### The outward shift of the neighbours, defect formation energy and maximum shift of a host atom of oxygen vacancies

The table below lists the outward shift of the neighbours, defect formation energy and maximum shift of a host atom of 14 oxygen vacancies, all calculated with MACE-MPA-0+D3(BJ) in MACE.

| crystal | crystal structure | defect | mean outward shift of neighbours (Å) | defect formation energy (eV) | max. shift of a host atom (Å) |
|---|---|---|---|---|---|
| MgI2O6 | P3 | O vacancy (next to 1 I and 1 Mg), cell of 26 atoms | 0.063 | 2.119 | 0.30 |
| TiSnPb2O6 | Amm2 | O vacancy (site 4 of 5), cell of 29 atoms | -0.353 | 3.758 | 0.36 |
| SnSiO4 | Cmmm | O vacancy (4-fold site), cell of 23 atoms | -0.234 | 3.922 | 0.88 |
| SiGe2SnO8 | Cmm2 | O vacancy (next to 1 Ge, 1 O, 1 Si and 1 Sn), cell of 23 atoms | -0.226 | 4.008 | 0.82 |
| Ba2TiSnO6 | Fm-3m | O vacancy, cell of 39 atoms | -0.002 | 4.326 | 0.28 |
| In2O3 | R-3c | O vacancy, cell of 29 atoms | -0.079 | 4.341 | 0.25 |
| Zn3CdO4 | P3m1 | O vacancy (site 4 of 4), cell of 31 atoms | -0.142 | 4.466 | 0.36 |
| Ga4GeO8 | C2/m | O vacancy (next to 2 Ga and 1 Ge), cell of 25 atoms | 0.015 | 4.743 | 0.18 |
| ZrTiPb2O6 | P4mm | O vacancy (next to 2 Ti), cell of 29 atoms | 0.133 | 4.830 | 0.22 |
| K3TaNb2O9 | Amm2 | O vacancy (site 4 of 5), cell of 29 atoms | 0.145 | 4.980 | 0.22 |
| ZrTi3O8 | C222 | O vacancy (site 2 of 3), cell of 35 atoms | 0.232 | 5.055 | 0.30 |
| SrTiO3 | cubic perovskite | O vacancy, cell of 39 atoms | 0.090 | 5.130 | 0.11 |
| MgZnO2 | Pmc2_1 | O vacancy (site 1 of 2), cell of 31 atoms | -0.169 | 5.440 | 0.33 |
| LaAlO3 | Imma | O vacancy (site 1 of 2), cell of 39 atoms | 0.100 | 6.338 | 0.29 |

For maximum shift of a host atom, the O vacancy in SnSiO4 sits at the upper end of the table with 0.88 Å and the O vacancy in SrTiO3 at the lower end with 0.11 Å. On the whole, crystals with a larger maximum shift of a host atom have a smaller outward shift of the neighbours, though the rule is not strict. One pair that breaks the pattern is the O vacancy in ZrTi3O8 and the O vacancy in Ga4GeO8. Although the O vacancy in ZrTi3O8 has a larger maximum shift of a host atom (0.30 Å, compared with 0.18 Å for the O vacancy in Ga4GeO8), its outward shift of the neighbours is larger (0.232 Å, compared with 0.015 Å). Averaged over the 4 crystals that contain tin, the maximum shift of a host atom is 0.58 Å. For the others, it is 0.26 Å. The defects are taken to be neutral, and the energies count atoms as exchanged with the elements in their pure form.